Table of defect formation energy and maximum shift of a host atom for point defects in crystals that contain molybdenum

The following table covers 9 point defects in crystals that contain molybdenum and gives their defect formation energy and maximum shift of a host atom as calculated with rVV10 in the unnamed plane-wave code.

| crystal | crystal structure | defect | defect formation energy (eV) | max. shift of a host atom (Å) |
|---|---|---|---|---|
| TaMoTeSe3 | P3m1 | Se vacancy (site 2 of 3), cell of 23 atoms | 3.1 | 0.040 |
| WMoTe2S2 | P-6m2 | H interstitial, cell of 25 atoms | 0.4 | 0.047 |
| Mo2Te2SeS | Cm | S vacancy (site 2 of 2), cell of 23 atoms | 3.4 | 0.122 |
| Mo4Te5Se3 | Pm | Mo-on-Te antisite (site 4 of 5), cell of 24 atoms | 3.2 | 0.212 |
| WMoSe2S2 | P3m1 | Se-on-Mo antisite, −1.5% biaxial strain in the (0001) plane, cell of 24 atoms | 5.9 | 0.241 |
| WMo2Te4Se2 | P-6m2 | Mo vacancy, cell of 35 atoms | 2.5 | 0.248 |
| W2Mo2TeSe7 | Cm | F interstitial, cell of 25 atoms | −0.7 | 0.300 |
| ZrMoTe4 | P2_1/m | Zr vacancy, cell of 23 atoms | 3.8 | 0.469 |
| MoTeS | P3m1 | S vacancy (site 3 of 4), cell of 35 atoms | 3.2 | 1.404 |

These results do not tie the maximum shift of a host atom to the defect formation energy in any consistent way. The Se-on-Mo antisite in WMoSe2S2 tops the table in defect formation energy with 5.9 eV. The F interstitial in W2Mo2TeSe7 sits at the bottom with −0.7 eV. Each defect is neutral, and its energy counts atoms as exchanged with the pure elements.